Calculated bulk modulus and mean nearest-neighbour distance for crystals of three elements

Listed are 10 crystals of three elements. For each, bulk modulus and mean nearest-neighbour distance were calculated with PBEsol, using VASP 6.6.1.

| crystal | structure | bulk modulus (GPa) | mean nearest-neighbour distance (Å) |
|---|---|---|---|
| V2CrFe | P4/mmm | 244 | 2.464 |
| MgHgSe2 | P3m1 | 49 | 2.601 |
| BaLiAs | P-6m2 | 38 | 2.878 |
| HfTa3C4 | P-43m | 221 | 2.086 |
| Ga2SiS | I-42d | 67 | 2.387 |
| Cs3KF4 | Pm-3m | 27 | 2.922 |
| WSiGe | P4/mmm | 217 | 2.628 |
| AlB3N4 | Cm | 308 | 1.597 |
| VMo2B6 | R-3m | 311 | 1.939 |
| VGaO4 | Cmmm | 201 | 1.875 |

Bulk modulus and mean nearest-neighbour distance tend to move in opposite directions across the table. V2CrFe and VGaO4 do not follow this tendency. The bulk modulus of V2CrFe is higher (244 GPa vs. 201 GPa), yet its mean nearest-neighbour distance is larger than that of VGaO4 (2.464 Å vs. 1.875 Å).

For HfTa3C4 and WSiGe, bulk modulus is nearly the same, 221 GPa and 217 GPa. Mean nearest-neighbour distance, at 2.086 Å and 2.628 Å, is clearly different. Of all entries, Cs3KF4 has the largest mean nearest-neighbour distance, at 2.922 Å, and AlB3N4 the smallest, at 1.597 Å.